# Crystals of space group P3m1: Young's modulus, elastic constant C12 and transverse speed of sound

For 19 crystals of space group P3m1 we calculated the Young's modulus, elastic constant C12 and transverse speed of sound with MACE-MPA-0, using MACE. The results are collected in the table below.

| crystal | Young's modulus (GPa) | C12 (GPa) | transverse speed of sound (km/s) |
|---|---|---|---|
| B3SbAsP | 167 | 98 | 3.6 |
| Fe2NiCu | 128 | 129 | 2.4 |
| NiAuSnBi | 76 | 70 | 1.6 |
| Al2CuRh2 | 100 | 126 | 2.3 |
| GaBP2 | 119 | 57 | 3.5 |
| HfTiRuN3 | 157 | 189 | 2.4 |
| Mg6Te5Se | 34 | 30 | 1.9 |
| Mg2Cd2TeS3 | 39 | 37 | 1.9 |
| Cd3Hg3SeS5 | 38 | 38 | 1.5 |
| MgCd2Co3O6 | 71 | 102 | 2.2 |
| AlNiRu | 227 | 142 | 3.3 |
| LuInO3 | 83 | 160 | 1.8 |
| InCuAg2 | 53 | 64 | 1.5 |
| TiVMoN3 | 276 | 177 | 3.9 |
| Al3CoAg2 | 100 | 78 | 2.4 |
| Co2NiRu | 267 | 167 | 3.3 |
| YScGaN3 | 202 | 123 | 3.7 |
| LaGdSeO2 | 128 | 69 | 2.7 |
| Zn2Cd4Se5S | 44 | 37 | 1.8 |

- TiVMoN3 shows the highest Young's modulus (276 GPa) and Mg6Te5Se the lowest (34 GPa).
- Crystals with a higher transverse speed of sound generally have a higher Young's modulus as well.
- This tendency is not without exceptions. Mg6Te5Se has a higher transverse speed of sound than InCuAg2 (1.9 km/s against 1.5 km/s), yet its Young's modulus is lower (34 GPa against 53 GPa).
- The mean Young's modulus is 217 GPa for the 3 crystals that contain ruthenium and 104 GPa for those that do not.